**Shear modulus and band gap for a set of crystals of space group P-3m1**

The table below lists the shear modulus and band gap of 7 crystals of space group P-3m1, all calculated with PBEsol in VASP.

```
crystal     shear modulus (GPa)  band gap (eV)
BaCaLi2Sb2                29.19           0.22
CuIr                     108.36           0.00
Sc5InN6                  143.20           0.25
Si2Sn                     41.93           0.00
Y2Se3                     14.50           1.01
Cs2MgCdBr6                 3.86           3.24
TaMoN2                   228.52           0.00
```

On the whole, crystals with a higher shear modulus have a smaller band gap, although the pattern is not perfect. Sc5InN6 goes against this. Its shear modulus is higher than that of Si2Sn (143.20 GPa against 41.93 GPa), yet its band gap is larger (0.25 eV against 0.00 eV).